**Point defects in crystals that contain oxygen: gap between filled and empty levels and defect formation energy**

For 17 point defects in crystals that contain oxygen we calculated gap between filled and empty levels and defect formation energy with PBE, using VASP 6.6.1, and collected the results in the table.

\begin{tabular}{lrrrr}
\hline
crystal & crystal structure & defect & gap between filled and empty levels (eV) & defect formation energy (eV) \\
\hline
SiO2 & P3\_221 & O vacancy, cell of 26 atoms & 5.471 & 5.302 \\
Si2GeO6 & C2 & Ge-on-Si antisite, cell of 36 atoms & 4.289 & 3.606 \\
ZrHf2TiO8 & Cm & Ti-on-Hf antisite (site 2 of 2), cell of 36 atoms & 2.842 & 1.749 \\
MgO & wurtzite & O vacancy, cell of 35 atoms & 2.147 & 0.840 \\
MgZn2O3 & Cmc2\_1 & O vacancy (next to 3 Mg and 1 Zn), cell of 23 atoms & 1.093 & 5.330 \\
Li16Nb2N8O & R-3 & N interstitial, cell of 28 atoms & 0.734 & 2.036 \\
Zn5Cd2O7 & R3m & O vacancy (site 6 of 7), cell of 41 atoms & 0.479 & 3.190 \\
YAlO3 & R32 & Y vacancy, cell of 39 atoms & 0.058 & 10.462 \\
ScGa3O6 & Cm & Ga vacancy (site 1 of 3), cell of 29 atoms & 0.054 & 8.288 \\
MgZn3O4 & R3m & Zn interstitial, cell of 33 atoms & 0.000 & 3.755 \\
ZnIn2O4 & spinel & Cu interstitial, cell of 29 atoms & 0.000 & 2.635 \\
YClO & P4/nmm & H interstitial, cell of 25 atoms & 0.000 & 3.795 \\
Ba2Ta2O7 & Imma & Cu interstitial, cell of 45 atoms & 0.000 & 3.522 \\
Mg2Zn2CdO5 & R3m & O vacancy (site 3 of 5), cell of 29 atoms & 0.000 & 5.231 \\
BaZrO3 & cubic perovskite & Ba-on-Zr antisite, cell of 40 atoms & 0.000 & 10.017 \\
Si2P2O & Cmc2\_1 & P vacancy, cell of 29 atoms & 0.000 & 2.849 \\
Ba2SrHfTi2O9 & P3m1 & Sr interstitial, cell of 31 atoms & 0.000 & 4.968 \\
\hline
\end{tabular}

Knowing the gap between filled and empty levels of a crystal in this table tells little about its defect formation energy. No crystal here exceeds the defect formation energy of the Y vacancy in YAlO3, which is 10.462 eV, and none falls below that of the O vacancy in MgO, which is 0.840 eV.

The defects are neutral, and their energies refer to atoms exchanged with the pure elements.